Table of density of states near the Fermi level and work function for films with (010) faces that contain silicon

Listed here are 10 films with (010) faces that contain silicon together with their density of states near the Fermi level and work function. All values were obtained from LDA calculations carried out in GPAW. The calculations start from structures previously relaxed with PBE.

```
crystal          crystal structure                     film  DOS within 0.2 eV of the Fermi level (states/eV per atom)  work function (eV)
TiSi(010)                     Cmmm                   10.5 Å                                                       0.72                 3.9
CoCuSi2(010)                Pmn2_1                   15.6 Å                                                       0.43                 4.8
Ti2NiPtSi4(010)                  –  13 Å, Ni at the surface                                                       0.58                 4.9
MoSi2C3(010)                  Imm2                    4.8 Å                                                       0.16                 5.6
Ni2SiGe(010)                     –  12 Å, Ge at the surface                                                       0.51                 4.7
ScNbSi4(010)                  Amm2                    7.3 Å                                                       0.66                 4.7
Pt2SiGe(010)                Pmc2_1                   18.3 Å                                                       0.38                 4.9
W3Si5Ge(010)                  Fmm2                   13.8 Å                                                       0.49                 4.6
TiPtSi2(010)                     –  13 Å, Pt at the surface                                                       0.52                 5.0
Si4GeC(010)                     Cm                    5.4 Å                                                       0.26                 5.1
```

At 5.6 eV, MoSi2C3(010) has the largest work function in the table, and TiSi(010), at 3.9 eV, has the smallest. Crystals with a higher density of states near the Fermi level generally have a smaller work function. Compared with W3Si5Ge(010), Ti2NiPtSi4(010) has a higher density of states near the Fermi level (0.58 states/eV per atom versus 0.49 states/eV per atom) but a larger work function (4.9 eV versus 4.6 eV), contrary to the general pattern.